# Calculated net spin moment per atom and band gap for crystals of space group C2/m

For 11 crystals of space group C2/m, net spin moment per atom and band gap were computed at the r2SCAN level with VASP, as listed below. Geometry relaxation was done separately, with PBE. Unlike the other columns, mean atomic mass follows directly from the formula.

| crystal | mean atomic mass (u) | net moment per atom (μB) | band gap (eV) |
|---|---|---|---|
| NaCrO2 | 26.75 | 0.00 | 2.545 |
| NaCrS2 | 34.78 | 0.00 | 1.576 |
| NaCrSe2 | 58.23 | 0.00 | 0.938 |
| LuFeAg2O4 | 63.82 | 0.63 | 0.931 |
| KCrF3 | 29.62 | 0.80 | 0.928 |
| La2AlNiO6 | 45.95 | 0.10 | 0.471 |
| MnSnN2 | 50.42 | 0.00 | 0.161 |
| ZrHf2CrC4 | 68.53 | 0.24 | 0.000 |
| LuAg2RuO4 | 69.47 | 0.12 | 0.000 |
| Co3Ru | 69.47 | 1.65 | 0.000 |
| KNaCo4Se4 | 61.37 | 0.86 | 0.000 |

Band gap down the group, one element varied: NaCrO2 2.545 eV, NaCrS2 1.576 eV, NaCrSe2 0.938 eV. Each step is a decrease. A larger band gap tends to go with a lower mean atomic mass in this set. The trend breaks for LuFeAg2O4 and MnSnN2. Although the band gap of LuFeAg2O4 is larger, at 0.931 eV against 0.161 eV, its mean atomic mass of 63.82 u is higher than the 50.42 u of MnSnN2.